Lattice parameter a, bulk modulus and Young's modulus of crystals of the Cu3Au type

I used MACE with MACE-MPA-0 to calculate the lattice parameter a, bulk modulus and Young's modulus of 11 crystals of the Cu3Au type, and the table lists the results.

| crystal | a (Å) | bulk modulus (GPa) | Young's modulus (GPa) |
|---|---|---|---|
| SrPb3 | 5.05 | 31 | 41.6 |
| YPb3 | 4.88 | 48 | 34.4 |
| CeZr3 | 4.61 | 71 | 53.0 |
| NbCd3 | 4.28 | 103 | 136.0 |
| GdPt3 | 4.16 | 180 | 182.9 |
| Ag3Au | 4.16 | 92 | 74.2 |
| TiPt3 | 3.94 | 251 | 292.4 |
| TaIr3 | 3.92 | 392 | 560.5 |
| MnCu3 | 3.70 | 125 | 120.5 |
| Ni3Au | 3.70 | 173 | 198.4 |
| Fe3Mo | 3.59 | 173 | 168.9 |

The lattice parameter a ranges from 3.59 Å for Fe3Mo to 5.05 Å for SrPb3. As a tendency, the bulk modulus and the lattice parameter a run in opposite directions: the crystals whose bulk modulus is higher mostly have a lattice parameter a that is smaller. GdPt3 does not fit this tendency: its bulk modulus is higher than that of MnCu3 (180 GPa against 125 GPa), yet its lattice parameter a is larger (4.16 Å against 3.70 Å).